Outward shift of the neighbours and maximum shift of a host atom in point defects in crystals that contain cobalt

Using MACE-MPA-0 as implemented in MACE 0.3.16, the outward shift of the neighbours and maximum shift of a host atom were computed for 15 point defects in crystals that contain cobalt. The table summarizes these values.

| crystal | crystal structure | defect | mean outward shift of neighbours (Å) | max. shift of a host atom (Å) |
|---|---|---|---|---|
| Co | fcc | Co vacancy, cell of 26 atoms | -0.004 | 0.01 |
| Co2Cu | I4/mmm | Cu-on-Co antisite, cell of 27 atoms | 0.016 | 0.03 |
| CoNi3 | I4/mmm | Ni vacancy (site 2 of 2), cell of 31 atoms | -0.026 | 0.04 |
| CoPt | P4/mmm | Co vacancy, cell of 31 atoms | -0.009 | 0.04 |
| Co3Ir | P-6m2 | Co vacancy (next to 12 Co), cell of 35 atoms | -0.010 | 0.04 |
| ZnCoO3 | R-3 | Co-on-Zn antisite, cell of 40 atoms | -0.034 | 0.04 |
| CoPdO2 | R-3m | Pd vacancy, cell of 27 atoms | -0.015 | 0.04 |
| LuMnCoSi2 | I-4m2 | Co-on-Lu antisite, cell of 25 atoms | -0.011 | 0.05 |
| Co2NiS4 | spinel | Co vacancy, cell of 27 atoms | 0.059 | 0.07 |
| CoIrSiGe | P2_1 | Ge-on-Si antisite, cell of 32 atoms | 0.035 | 0.09 |
| FeCo | P2_1/m | Fe vacancy, cell of 31 atoms | -0.073 | 0.10 |
| Sr2Co2O5 | P4/mmm | O vacancy (next to 2 Co), cell of 35 atoms | 0.001 | 0.19 |
| NbAlCo2 | P4/mmm | Nb vacancy, cell of 31 atoms | -0.080 | 0.28 |
| CoNi2TeO6 | R3 | Ni-on-Te antisite, cell of 40 atoms | 0.094 | 0.37 |
| Ti2Al3Co | Pmm2 | Al vacancy (site 2 of 6), cell of 47 atoms | -0.077 | 0.50 |

For the crystals listed, the outward shift of the neighbours and the maximum shift of a host atom appear to vary independently of each other. The maximum shift of a host atom ranges from 0.01 Å for the Co vacancy in Co to 0.50 Å for the Al vacancy in Ti2Al3Co.